# Calculated volume per atom, formation energy and density of crystals of space group Fmmm

Calculations with PBEsol in the unnamed plane-wave code provide the volume per atom, formation energy and density of 7 crystals of space group Fmmm, which are set out in the table below. The mean atomic mass listed in the table is not a result of the calculations but follows directly from the chemical formula.

```
crystal,volume per atom (Å³),formation energy (eV/atom),mean atomic mass (u),density (g/cm³)
Ca2LiMg2B3N6,11.18,-1.02,18.01,2.7
Ti3NbMn4,13.00,-0.27,57.03,7.3
Nb2F,15.53,-0.92,68.27,7.3
In3Ru2Pb,21.27,0.09,125.63,9.8
WMo2,15.45,0.00,125.25,13.5
W2Mo3,15.48,0.00,131.11,14.1
W3Mo2,15.55,0.00,148.68,15.9
```

The highest density in the table is found for W3Mo2, namely 15.9 g/cm³, and the lowest for Ca2LiMg2B3N6, namely 2.7 g/cm³. There is a general tendency for the density to increase along with the mean atomic mass: a higher mean atomic mass usually goes together with a higher density. In3Ru2Pb runs against this tendency: its mean atomic mass of 125.63 u is higher than that of WMo2 (125.25 u), yet its density, 9.8 g/cm³, is lower than the 13.5 g/cm³ found for WMo2. Although the atoms of In3Ru2Pb are heavier, it is the less dense of the two, because they take up more room, with a volume per atom of 21.27 Å³ against 15.45 Å³ for WMo2. Averaging the density separately gives 14.5 g/cm³ for the 3 crystals that contain molybdenum and 6.8 g/cm³ for the rest of the table.